Below are 6 crystals of space group P4mm that contain carbon with their lattice parameter a and density of states near the Fermi level. All values were calculated with PBEsol in Quantum ESPRESSO.

<table>
<tr><th>crystal</th><th>a (Å)</th><th>DOS within 0.2 eV of the Fermi level (states/eV per atom)</th></tr>
<tr><td>YMg2PC</td><td>4.1539</td><td>0.1</td></tr>
<tr><td>Ca2LaPC</td><td>4.5679</td><td>0.1</td></tr>
<tr><td>YCd2PC</td><td>4.1601</td><td>0.2</td></tr>
<tr><td>TiTaCr2C2</td><td>3.0568</td><td>0.4</td></tr>
<tr><td>TiCr2WC2</td><td>3.0203</td><td>0.6</td></tr>
<tr><td>Mn3In2Ru3C2</td><td>4.0178</td><td>0.6</td></tr>
</table>

The table suggests that the lattice parameter a tends to be smaller in crystals whose density of states near the Fermi level is higher, at least as a rule. Take YCd2PC and YMg2PC, which do not fit: the density of states near the Fermi level of YCd2PC is higher (0.2 states/eV per atom, against 0.1 states/eV per atom for YMg2PC), whilst its lattice parameter a is larger (4.1601 Å, against 4.1539 Å). Of all the crystals here, Ca2LaPC has the largest lattice parameter a (4.5679 Å) and TiCr2WC2 the smallest (3.0203 Å). If you take the 3 crystals that contain phosphorus, their mean lattice parameter a comes to 4.2940 Å, against 3.3650 Å for the remainder.